Nitrogen vacancies in crystals that contain nitrogen: defect formation energy, outward shift of the neighbours and maximum shift of a host atom

Table lists 7 nitrogen vacancies in crystals that contain nitrogen with defect formation energy, outward shift of the neighbours and maximum shift of a host atom, calculated with PBEsol in VASP.

| crystal | crystal structure | defect | defect formation energy (eV) | mean outward shift of neighbours (Å) | max. shift of a host atom (Å) |
|---|---|---|---|---|---|
| Si2GeN4 | Pm | N vacancy (site 7 of 8), cell of 27 atoms | 2.6 | -0.129 | 0.16 |
| Ge2SiN4 | I-42d | N vacancy, cell of 27 atoms | 3.5 | -0.081 | 0.13 |
| AlGaInN3 | Imm2 | N vacancy (next to 2 Ga and 2 In), cell of 29 atoms | 2.4 | -0.045 | 0.22 |
| AlGaPN | P3m1 | N vacancy, cell of 35 atoms | 2.3 | -0.038 | 0.55 |
| TaMoN2 | P-3m1 | N vacancy, cell of 35 atoms | 2.9 | 0.016 | 0.02 |
| ZrHf5N6 | P2/m | N vacancy (site 4 of 4), cell of 23 atoms | 3.5 | 0.038 | 0.05 |
| Zr3HfCN3 | R3m | N vacancy (site 1 of 3), cell of 31 atoms | 3.2 | 0.052 | 0.06 |

The largest maximum shift of a host atom belongs to the N vacancy in AlGaPN (0.55 Å) and the smallest to the N vacancy in TaMoN2 (0.02 Å). Where the defect formation energy is higher, the maximum shift of a host atom is mostly smaller. Counterexample: defect formation energy of the N vacancy in Ge2SiN4 is higher than that of the N vacancy in TaMoN2 (3.5 eV, 2.9 eV), yet the maximum shift of a host atom of the N vacancy in Ge2SiN4 is larger (0.13 Å, 0.02 Å).

The defects considered carry no charge, and their energies assume atoms exchanged with the pure elements.